# Minimum direct gap and ionisation energy for a set of sheets that contain tellurium

Listed below are 8 sheets that contain tellurium. For each, the minimum direct gap and ionisation energy were obtained by calculation with r2SCAN in GPAW. Before these calculations, the structures were relaxed with rev-vdW-DF2.

| crystal | form | minimum direct gap (eV) | ionisation energy (eV) |
|---|---|---|---|
| WMoTe4 | 2 layers | 1.12 | 4.863 |
| SnSb2Te4 | parallel, Te over Sb | 0.55 | 4.726 |
| SnTe | single layer | 1.04 | 4.599 |
| WTeSe | 4 layers | 0.83 | 3.590 |
| Ge2TeSe | single layer | 0.79 | 4.354 |
| WTe2 | 4 layers | 1.13 | 4.741 |
| WMoTe2Se2 | 2 layers | 1.16 | 5.019 |
| MoTe2 | 4 layers | 1.13 | 4.894 |

With respect to the ionisation energy, the extremes are WMoTe2Se2 at 5.019 eV and WTeSe at 3.590 eV. A larger minimum direct gap goes, as a rule, with a higher ionisation energy. The tendency does not hold for WTeSe and SnSb2Te4. With a minimum direct gap of 0.83 eV, WTeSe exceeds SnSb2Te4 (0.55 eV), but the ionisation energy of WTeSe, 3.590 eV, is lower than that of SnSb2Te4, 4.726 eV.